Crystals of space group Pm-3m that contain oxygen and their mean nearest-neighbour distance and density

Listed here are 12 crystals of space group Pm-3m that contain oxygen together with their mean nearest-neighbour distance and density. The calculations used PET-OMat-S as implemented in UPET. Only the mean atomic mass is not calculated. It is fixed by the formula.

| crystal | mean nearest-neighbour distance (Å) | mean atomic mass (u) | density (g/cm³) |
|---|---|---|---|
| K3BrO | 2.86 | 42.64 | 2.41 |
| Sr3CaO4 | 2.56 | 45.87 | 4.52 |
| SrCd3O4 | 2.45 | 61.11 | 6.92 |
| Cd3CoO4 | 2.35 | 57.52 | 7.41 |
| Mg4SO3 | 2.29 | 22.16 | 3.07 |
| Mg3CdO4 | 2.22 | 31.17 | 4.71 |
| CdNi3O4 | 2.20 | 44.06 | 6.83 |
| Hf3NbO8 | 2.19 | 63.03 | 9.66 |
| NbO | 2.13 | 54.45 | 7.01 |
| Sr7CaTi8O24 | 2.13 | 35.51 | 4.83 |
| Mg3CuO4 | 2.12 | 25.06 | 4.35 |
| TiO | 2.04 | 31.93 | 4.71 |

Of all entries, Hf3NbO8 has the highest density (9.66 g/cm³) and K3BrO the lowest (2.41 g/cm³). Crystals with a higher mean atomic mass mostly have a higher density as well.

Compare K3BrO with Mg3CdO4. K3BrO has the higher mean atomic mass, 42.64 u against 31.17 u, and still its density of 2.41 g/cm³ is lower than the 4.71 g/cm³ of Mg3CdO4. Although the atoms of K3BrO are heavier than those of Mg3CdO4, each takes up 29.406 Å³ against 10.984 Å³. Since density is mean atomic mass divided by volume per atom, this larger volume makes K3BrO the less dense crystal. A mean density of 4.04 g/cm³ holds for the 3 crystals that contain magnesium, against 6.03 g/cm³ for the rest.